**Table of Young's modulus, basal-plane Drude plasma energy and Poisson's ratio for crystals that contain copper**

This table holds calculated values of the Young's modulus, basal-plane Drude plasma energy and Poisson's ratio for 10 crystals that contain copper. All calculations used PBEsol and were run in the unnamed plane-wave code.

```
crystal   structure  Young's modulus (GPa)  basal-plane Drude plasma energy (eV)  Poisson's ratio
AlCuPt2       I-4m2                  125.5                                  4.79           0.4021
NbAlCuRh       P4mm                  238.8                                  5.47           0.2899
AlCuRu         I4mm                  180.3                                  5.05           0.3411
AlCu2Pt       P-3m1                  183.8                                  7.29           0.3237
NiCu2Ru      I4/mmm                  180.9                                  3.65           0.3591
ZnCu      NiAs type                  130.5                                  8.94           0.3376
InCuSn2      P4/mmm                   19.1                                  9.17           0.4487
NbAlCoCu       P4mm                  222.7                                  5.33           0.2948
Cu2AgPt        P4mm                  136.8                                  6.98           0.3708
Cu2RhIr        P3m1                  273.4                                  6.07           0.3092
```

As a rule, the Young's modulus tends to be lower where the Poisson's ratio is higher. An example that does not fit is NiCu2Ru, whose Poisson's ratio (0.3591) is higher than that of ZnCu (0.3376), although its Young's modulus (180.9 GPa) is higher than that of ZnCu (130.5 GPa). InCuSn2 has the highest Poisson's ratio in the table, 0.4487, and NbAlCuRh the lowest, 0.2899.